Lattice parameter a and density of crystals of space group Fm-3m that contain oxygen

I ran SevenNet-0 calculations in SevenNet for 12 crystals of space group Fm-3m that contain oxygen, and the table gives the resulting lattice parameter a and density. The mean atomic mass was derived from the formula rather than from the runs.

```
crystal,mean atomic mass (u),a (Å),density (g/cm³)
Li2NbVO6,25.37,7.7309,3.647
Na2NbVO6,28.58,7.7815,4.029
NaLaTi2O6,35.36,7.8041,4.942
Sr2TiSnO6,43.78,8.0577,5.559
Ba2ScNbO6,50.85,8.3338,5.836
Ba2NiMoO6,52.53,8.1754,6.385
Sr2TiBiO6,52.81,8.3241,6.081
Ce2ZrZnO6,53.28,8.1480,6.542
TiSn2BiO6,59.03,8.2864,6.891
Ba2ScTaO6,59.66,8.3178,6.885
TaFePb2O6,74.72,8.0732,9.432
LaTaPb2O6,83.03,8.6980,8.380
```

The lattice parameter a ranged from 7.7309 Å for Li2NbVO6 up to 8.6980 Å for LaTaPb2O6. There was a general tendency for a higher mean atomic mass to go with a larger lattice parameter a. One exception was TaFePb2O6: its mean atomic mass was higher than that of Ba2ScNbO6 (74.72 u against 50.85 u), yet its lattice parameter a was smaller (8.0732 Å against 8.3338 Å). Averaged over the 3 crystals that contain tantalum, the lattice parameter a was 8.3630 Å. For the others the mean was 8.0713 Å.